## Results for crystals that contain tantalum (longitudinal speed of sound, Debye temperature, shear modulus and density)

Here are 9 crystals that contain tantalum. For each I give the longitudinal speed of sound, Debye temperature, shear modulus and density as I calculated them at the PBEsol level with VASP.

```
crystal	longitudinal speed of sound (km/s)	elastic Debye temperature (K)	shear modulus (GPa)	density (g/cm³)
CsLiTaNbO6 (R3m)	4.893	305.72	29.5	6.3
TaAl2 (P6/mmm)	5.162	339.07	53.2	8.1
Ba2TaSnO6 (Fm-3m)	5.562	406.12	67.5	7.5
TaNbRu2Sb2 (P-4m2)	5.265	331.81	73.6	10.4
Ta3GaRu2 (P4/mmm)	4.649	303.98	74.2	14.2
Ta3Al5 (Pmmm)	5.370	390.84	77.5	8.8
TaMo (Cmmm)	5.066	326.25	86.2	14.0
TiTaRh6 (Fm-3m)	6.256	491.09	160.7	12.6
TaCo2Ir (P4/mmm)	5.678	454.45	164.5	16.1
```

Of all the crystals here, TaCo2Ir has the highest density, 16.1 g/cm³, and CsLiTaNbO6 the lowest density, 6.3 g/cm³. I see a general trend: a higher shear modulus usually comes with a higher density. Compare TiTaRh6 with Ta3GaRu2. The shear modulus of TiTaRh6 is 160.7 GPa, that of Ta3GaRu2 74.2 GPa, but the density of TiTaRh6, 12.6 g/cm³, is lower than that of Ta3GaRu2, 14.2 g/cm³.